# Values of density, volume per atom and c-axis lattice thermal conductivity at 300 K across crystals that contain oxygen

The table below holds the density, volume per atom and c-axis lattice thermal conductivity at 300 K of 13 crystals that contain oxygen, obtained from PET-OMAD-S calculations performed in UPET. The mean atomic mass is not a calculated result but follows from the chemical formula.

```
crystal            mean atomic mass (u)  density (g/cm³)  volume per atom (Å³)  c-axis lattice thermal conductivity at 300 K (W/(m K))
MgCd3O4 (P-4m2)                      53             5.88                 15.01                                                       6
SrSnB2O6 (R-3)                       32             4.53                 11.88                                                       5
TiSnO4 (I-4m2)                       38             5.04                 12.66                                                       3
GeO2 (P3_121)                        35             4.26                 13.60                                                      10
Mg2ZnO3 (I4/mmm)                     27             4.72                  9.50                                                      11
CaLi2SiO4 (I-42m)                    18             2.98                 10.16                                                       5
KBe2BO3F2 (R32)                      17             2.38                 11.95                                                       1
MgZn3O4 (P-4m2)                      36             4.99                 11.83                                                      23
InGaZnO4 (R3m)                       45             6.37                 11.70                                                      10
Mg2CdO3 (I4/mmm)                     35             5.33                 10.86                                                       3
MgCd2O3 (P3m1)                       50             5.60                 14.70                                                       7
SiO2 (P3_121)                        20             2.58                 12.89                                                       9
Na2O (rutile)                        21             2.07                 16.60                                                      10
```

The c-axis lattice thermal conductivity at 300 K and the mean atomic mass show no clear relation in this table. At the extremes of c-axis lattice thermal conductivity at 300 K lie MgZn3O4, with 23 W/(m K), and KBe2BO3F2, with 1 W/(m K).